### Formation energies of crystals of space group R-3c from calculation

The formation energies in this table belong to 6 crystals of space group R-3c and result from calculations with rSCAN in VASP. Note the difference in origin: the calculations give the other values, while the formula gives the mean atomic mass.

| crystal | mean atomic mass (u) | formation energy (eV/atom) |
|---|---|---|
| Al2O3 | 20.39 | −3.40 |
| CaSiO3 | 23.23 | −3.13 |
| CdSiO3 | 37.70 | −2.14 |
| Zr3O | 72.42 | −1.56 |
| Zr3N | 71.92 | −1.06 |
| Zr3C | 71.42 | −0.49 |

Sort the table by mean atomic mass, and the formation energy mostly increases along with it. Zr3O does not fit this tendency: its mean atomic mass is higher than that of Zr3C (72.42 u against 71.42 u), yet its formation energy is lower, −1.56 eV/atom against −0.49 eV/atom. Zr3C has the highest formation energy in the table, −0.49 eV/atom, and Al2O3 has the lowest, −3.40 eV/atom. If you average the formation energy over the 3 crystals that contain zirconium, you get −1.04 eV/atom. For the remaining crystals you get −2.89 eV/atom.